# Computed shear modulus and density of crystals of space group P3m1 that contain cobalt

Scope: 11 crystals of space group P3m1 that contain cobalt. Quantities: shear modulus and density. All were calculated with PET-OMat-S in UPET.

| crystal | shear modulus (GPa) | density (g/cm³) |
|---|---|---|
| Co3IrRu3 | 131.9 | 12.4 |
| Ta2NbCo8Mo | 99.2 | 11.3 |
| Ta3NbCo8 | 98.5 | 12.1 |
| Co2NiCu | 78.5 | 9.0 |
| Fe3Co7 | 72.3 | 8.9 |
| Co9Cu5 | 71.5 | 9.0 |
| VCoRuSi6 | 49.5 | 4.9 |
| Al3CoNiAg | 48.9 | 6.4 |
| Mn3Co2PtSb3 | 42.7 | 8.8 |
| CoRhBiAs | 31.4 | 10.4 |
| Co2IN | 25.1 | 7.1 |

The density ranges from 4.9 g/cm³ for VCoRuSi6 to 12.4 g/cm³ for Co3IrRu3. Sorting by shear modulus roughly sorts by density too. A higher shear modulus mostly means a higher density. Fe3Co7 and CoRhBiAs do not fit. With 72.3 GPa against 31.4 GPa, Fe3Co7 has the higher shear modulus. Its density, 8.9 g/cm³, is nonetheless lower than that of CoRhBiAs, 10.4 g/cm³.